Effective hole mass and band gap for a set of crystals of three elements

The table lists the effective hole mass and band gap of 8 crystals of three elements, calculated with mBJ in VASP. All structures had been relaxed with PBEsol prior to these calculations. The mean atomic mass is not a calculated quantity. It follows directly from the chemical formula.

| crystal | hole mass (mₑ) | mean atomic mass (u) | band gap (eV) |
|---|---|---|---|
| YSc5N6 (P2/m) | 0.383 | 33 | 0.909 |
| Al5As2P3 (I-4m2) | 0.406 | 38 | 2.209 |
| LaYO3 (P-3m1) | 9.033 | 55 | 5.045 |
| TaRhO4 (I4_1md) | 1.842 | 58 | 2.248 |
| TiHgO3 (R-3c) | 4.629 | 59 | 2.714 |
| Zn3HgS4 (Cm) | 0.687 | 66 | 2.466 |
| ZnHgS2 (P3m1) | 0.541 | 83 | 1.687 |
| HgPbS2 (P3m1) | 0.805 | 118 | 1.613 |

In most cases the band gap is larger where the effective hole mass is larger. Compared with Al5As2P3, HgPbS2 has a larger effective hole mass (0.805 mₑ against 0.406 mₑ), while its band gap is smaller (1.613 eV against 2.209 eV). The largest band gap is found for LaYO3, the smallest band gap for YSc5N6.